For 8 crystals of space group C222 that contain oxygen I give here the volume per atom, lattice parameter c, band gap and lattice parameter b. The values come from my own calculations with PBEsol, run in GPAW 26.7.0.

| crystal | volume per atom (Å³) | c (Å) | band gap (eV) | b (Å) |
|---|---|---|---|---|
| Ti2GeO6 | 18.960 | 6.19 | 3.76 | 9.73 |
| HfSi2O6 | 17.201 | 6.01 | 4.92 | 9.88 |
| Zr2HfSnO8 | 14.015 | 5.62 | 4.09 | 10.64 |
| HfTa2VO8 | 12.914 | 5.60 | 0.00 | 9.90 |
| Zr2HfGeO8 | 13.173 | 5.53 | 3.71 | 10.36 |
| Zr2HfSiO8 | 12.599 | 5.48 | 3.42 | 10.14 |
| HfTi3O8 | 12.040 | 5.42 | 2.26 | 9.85 |
| ZrGe3O8 | 11.464 | 5.37 | 2.53 | 9.56 |

No crystal here exceeds the band gap of HfSi2O6, which is 4.92 eV, and none falls below that of HfTa2VO8, which is 0.00 eV. Where one crystal has a larger band gap than another, its volume per atom is usually larger too. Compare ZrGe3O8 and HfTa2VO8. Although the band gap of ZrGe3O8 (2.53 eV) is larger than that of HfTa2VO8 (0.00 eV), the volume per atom of ZrGe3O8 (11.464 Å³) is smaller than that of HfTa2VO8 (12.914 Å³). Compare Ti2GeO6 and Zr2HfGeO8: similar band gap, 3.76 eV and 3.71 eV, but distinctly different volume per atom, 18.960 Å³ and 13.173 Å³.